For 10 crystals of space group R-3m, the table gives the density of states near the Fermi level, Debye temperature and minimum optical phonon frequency. These are calculated values, obtained with PBEsol in Quantum ESPRESSO.

| crystal | DOS within 0.2 eV of the Fermi level (states/eV per atom) | elastic Debye temperature (K) | min. optical phonon at Γ (cm⁻¹) |
|---|---|---|---|
| Ti2CO | 0.411 | 819.1 | 246.95 |
| NiCu | 0.858 | 451.9 | 139.03 |
| Pd | 2.305 | 261.5 | 67.68 |
| Zr2CN | 0.251 | 724.4 | 173.12 |
| Zr2PC | 0.342 | 585.3 | 168.44 |
| Zr2CO | 0.298 | 596.6 | 183.04 |
| TaAlC2 | 0.159 | 607.7 | 136.36 |
| InAgSe2 | 0.339 | 197.8 | 50.40 |
| NaMoO2 | 0.261 | 613.3 | 190.81 |
| Rh | 1.497 | 463.0 | 122.82 |

The Debye temperature spans a range from 197.8 K for InAgSe2 up to 819.1 K for Ti2CO, which mark the lowest and highest values in the set. The minimum optical phonon frequency mostly follows the Debye temperature. Crystals whose Debye temperature is higher generally show a higher minimum optical phonon frequency. TaAlC2 runs against this trend. Its Debye temperature is higher than that of Zr2PC (607.7 K against 585.3 K), yet its minimum optical phonon frequency is lower (136.36 cm⁻¹ against 168.44 cm⁻¹). Among these crystals, 5 contain carbon. Their mean Debye temperature is 666.6 K, while the rest have a mean Debye temperature of 397.5 K.